### Computed net spin moments per atom for crystals of space group P-4m2

Below are the net spin moments per atom of 14 crystals of space group P-4m2, obtained from LDA calculations in FLEUR. Geometries come from a separate, earlier relaxation with PBEsol. The column of mean atomic mass is fixed by the composition and does not depend on the calculations.

```
crystal	net moment per atom (μB)	mean atomic mass (u)
Ti2MnAl2FePd2	0.06	59
CeIn3Cd2Rh	0.10	116
AlRuN2	0.12	39
Li2CoSe2	0.45	46
FeCo3Cu3W	0.49	76
FeCo3Cu3Mo	0.51	65
TiFe2Co2Ni7	0.86	57
Co3Ni3Pt2	0.93	93
CrFe2Co2Ni7	0.96	58
Fe2Co2Ni7Cu	1.02	59
MnCoNi3Pd3	1.04	76
MnFeCo3Ni3	1.24	58
MnFe2Co2Ni7	1.25	58
Mn3Co3Sn2	1.33	72
```

No consistent trend links the net spin moment per atom to the mean atomic mass here. A mean net spin moment per atom of 0.92 μB is found for the 11 crystals that contain cobalt, compared with 0.09 μB for all others. Although the mean atomic mass is almost equal for the two crystals (59 u for Ti2MnAl2FePd2, 58 u for MnFeCo3Ni3), they differ clearly in net spin moment per atom (0.06 μB against 1.24 μB). Mn3Co3Sn2 has the largest net spin moment per atom in the table, at 1.33 μB, and Ti2MnAl2FePd2 the smallest, at 0.06 μB.